# Table of formation energy, volume per atom and density for crystals that contain germanium

For 14 crystals that contain germanium, the formation energy, volume per atom and density were calculated with SevenNet-0, using SevenNet 0.13.0. The results are given in the table below. The mean atomic mass follows from the chemical formula alone and is not a result of the calculations.

```
crystal            formation energy (eV/atom)  volume per atom (Å³)  density (g/cm³)  mean atomic mass (u)
Si5Ge2C5 (Cm)                            0.40                  14.5             3.30                  28.8
Si2GeC (R3m)                             0.24                  14.8             3.95                  35.2
SiGeSn2 (P-4m2)                          0.09                  28.7             4.89                  84.5
SiGeSn (Cm)                              0.08                  26.2             4.64                  73.1
Ge2Sb2Te5 (Cm)                          −0.10                  32.6             5.81                 114.1
GeSe (rock salt)                        −0.20                  23.2             5.43                  75.8
MgGeP2 (R-3m)                           −0.25                  17.5             3.76                  39.7
NiGe (Pnma)                             −0.31                  13.6             7.99                  65.7
Ni6Si5Ge (Pm)                           −0.42                  12.0             6.53                  47.1
PdGe (P2_13)                            −0.42                  16.3             9.12                  89.5
NiPtSiGe (Pmc2_1)                       −0.48                  14.5            10.16                  88.6
Pd4SiGe (P-6m2)                         −0.51                  14.8             9.82                  87.7
LaRhGe3 (I4mm)                          −0.77                  20.3             7.52                  91.9
Ga2Cd3GeO8 (Cm)                         −1.42                  12.7             6.32                  48.4
```

- Crystals with a higher density tend to have a lower formation energy.
- The tendency does not hold for every pair. For PdGe, the density is higher than for Ga2Cd3GeO8 (9.12 g/cm³ and 6.32 g/cm³), but the formation energy is higher (−0.42 eV/atom and −1.42 eV/atom).
- The mean density is 8.23 g/cm³ for the 3 crystals that contain nickel and 5.87 g/cm³ for the others.